### Point defects in crystals that contain silicon: outward shift of the neighbours, maximum shift of a host atom and defect formation energy

Below, outward shift of the neighbours, maximum shift of a host atom and defect formation energy for 9 point defects in crystals that contain silicon. All of it was calculated in VASP at the PBE level.

```
crystal    crystal structure                                                                 defect  mean outward shift of neighbours (Å)  max. shift of a host atom (Å)  defect formation energy (eV)
SiGe2SnO8               Pmmm                             Ge vacancy (site 2 of 2), cell of 35 atoms                                   0.1                            0.1                        10.670
Mg4SiSnO8              F-43m                             O vacancy (next to 1 Si), cell of 27 atoms                                   0.0                            0.1                         5.980
WMoSi4                  Pmmn                                           Mo vacancy, cell of 23 atoms                                  -0.1                            0.1                         3.734
Ti6Si2B                P-62m                            Ti vacancy (11-fold site), cell of 26 atoms                                   0.0                            0.2                         3.641
Si9Sn                    R3m                             Si vacancy (site 5 of 9), cell of 29 atoms                                  -0.2                            0.5                         3.217
SiGeSn2O8               Pmmm                             O vacancy (next to 1 Si), cell of 23 atoms                                   0.3                            0.3                         3.095
HfTiSi4                 Amm2                                           Ti vacancy, cell of 29 atoms                                  -0.1                            0.2                         2.659
Si3Ge5Sn2                R3m                            Si vacancy (next to 4 Ge), cell of 29 atoms                                  -0.3                            0.5                         2.104
HfCo2Si2              I4/mmm  Co vacancy, −1.5% biaxial strain in the (001) plane, cell of 24 atoms                                  -0.2                            0.2                         1.461
```

On the whole, the crystals with a larger maximum shift of a host atom are the ones with a lower defect formation energy. Compare the Si vacancy in Si9Sn and the Co vacancy in HfCo2Si2. The maximum shift of a host atom of the Si vacancy in Si9Sn is larger (0.5 Å against 0.2 Å), but its defect formation energy is higher (3.217 eV against 1.461 eV). The highest defect formation energy belongs to the Ge vacancy in SiGe2SnO8, at 10.670 eV, and the lowest defect formation energy to the Co vacancy in HfCo2Si2, at 1.461 eV.

We treat the defects as neutral, with energies for atoms exchanged with the pure elements.